This page lists the maximum shift of a host atom, outward shift of the neighbours and gap between filled and empty levels of 11 point defects in crystals that contain bismuth. I calculated all values with PBEsol in VASP.

```
crystal,crystal structure,defect,max. shift of a host atom (Å),mean outward shift of neighbours (Å),gap between filled and empty levels (eV)
BiSbTe3,–,"Bi-on-Sb antisite, sheet, cell of 20 atoms",0.088,0.059,0.85
BiSbTe2Se,–,"Te-on-Se antisite (next to 3 Sb), sheet, cell of 20 atoms",0.045,0.032,0.67
Li6BiSb,R-3m,"Bi-on-Sb antisite, −0.5% biaxial strain in the (0001) plane, cell of 32 atoms",0.028,0.027,0.40
Bi2Sb2Te5S,–,"Te vacancy (site 3 of 5), sheet, cell of 19 atoms",0.182,-0.087,0.35
BiSb3Te2Se4,–,"Se vacancy (site 2 of 4), sheet, cell of 19 atoms",0.113,-0.040,0.34
BiSb3Se6,–,"Se vacancy (site 1 of 6), sheet, cell of 19 atoms",0.146,-0.060,0.31
GeBiSbTe4,–,"Te vacancy (next to 3 Ge), sheet, cell of 27 atoms",0.197,0.164,0.02
AlFeBi2O6,R3,"Bi vacancy (site 2 of 2), cell of 39 atoms",0.295,0.152,0.00
InBiSe3,–,"Bi vacancy, sheet, cell of 19 atoms",2.350,0.434,0.00
Bi2SeO2,I4/mmm,"Bi vacancy, cell of 24 atoms",0.151,0.150,0.00
CoSnBi2O6,R3,"Bi vacancy (site 2 of 2), cell of 29 atoms",0.746,0.246,0.00
```

Mean gap between filled and empty levels: 0.42 eV for the 7 crystals that contain antimony, 0.00 eV for all others. As a rule, the larger the gap between filled and empty levels, the smaller the maximum shift of a host atom, although the trend is not strict. The Bi-on-Sb antisite in BiSbTe3 does not fit the trend. Compared with the Bi-on-Sb antisite in Li6BiSb, its gap between filled and empty levels is larger (0.85 eV against 0.40 eV), while its maximum shift of a host atom is larger (0.088 Å against 0.028 Å).